I ran PBEsol calculations in VASP for 10 point defects in crystals that contain platinum and collected their defect formation energy, outward shift of the neighbours, maximum shift of a host atom and density of states near the Fermi level in the table below.

| crystal | crystal structure | defect | defect formation energy (eV) | mean outward shift of neighbours (Å) | max. shift of a host atom (Å) | DOS within 0.4 eV of the Fermi level (states/eV per atom) |
|---|---|---|---|---|---|---|
| Ni3PtSi4 | R3 | Pt-on-Si antisite (next to 6 Ni, 1 Pt and 6 Si), cell of 32 atoms | -1.8 | 0.05 | 0.25 | 0.3 |
| Pt2Si3 | P6_3/mmc | Pt-on-Si antisite (4-fold site), cell of 30 atoms | -0.4 | 0.36 | 0.47 | 0.3 |
| LiMgPt4 | P-6 | Mg-on-Li antisite, cell of 36 atoms | -0.3 | 0.02 | 0.08 | 0.5 |
| Al3Pt2 | P-3m1 | Al-on-Pt antisite, cell of 30 atoms | 0.3 | 0.06 | 0.20 | 0.2 |
| Pt2Si | P-62m | Pt vacancy (11-fold site), cell of 26 atoms | 0.6 | 0.02 | 0.27 | 0.2 |
| CdPt3 | Cu3Au type | Pt vacancy, cell of 31 atoms | 1.3 | -0.04 | 0.16 | 0.8 |
| CuPt | R-3m | Cu vacancy, cell of 31 atoms | 1.3 | -0.02 | 0.03 | 0.6 |
| PtTeSe | P2_1/m | Se-on-Pt antisite, cell of 24 atoms | 1.4 | 0.17 | 0.32 | 0.3 |
| PtRu2 | R32 | Ru vacancy (next to 4 Pt and 8 Ru), cell of 23 atoms | 1.8 | -0.01 | 0.06 | 1.1 |
| Zr2TiPtSi4 | Pm | Zr vacancy (15-fold site), cell of 31 atoms | 3.0 | -0.05 | 0.35 | 0.5 |

As a rule in this table, a higher density of states near the Fermi level goes together with a smaller outward shift of the neighbours. An exception is the Ru vacancy in PtRu2: its density of states near the Fermi level is higher than that of the Zr vacancy in Zr2TiPtSi4 (1.1 states/eV per atom against 0.5 states/eV per atom), yet its outward shift of the neighbours is larger (-0.01 Å against -0.05 Å). I see the same break in the pattern for the Pt-on-Si antisite in Pt2Si3 compared with the Pt vacancy in Pt2Si. The Pt-on-Si antisite in Pt2Si3 has a higher density of states near the Fermi level, 0.3 states/eV per atom to 0.2 states/eV per atom, while its outward shift of the neighbours (0.36 Å) is larger than that of the Pt vacancy in Pt2Si (0.02 Å). The Pt-on-Si antisite in Pt2Si3 has the largest outward shift of the neighbours in the table, 0.36 Å, and the Zr vacancy in Zr2TiPtSi4 has the smallest outward shift of the neighbours, -0.05 Å. All defects here are neutral. Energies refer to atoms exchanged with the pure elements.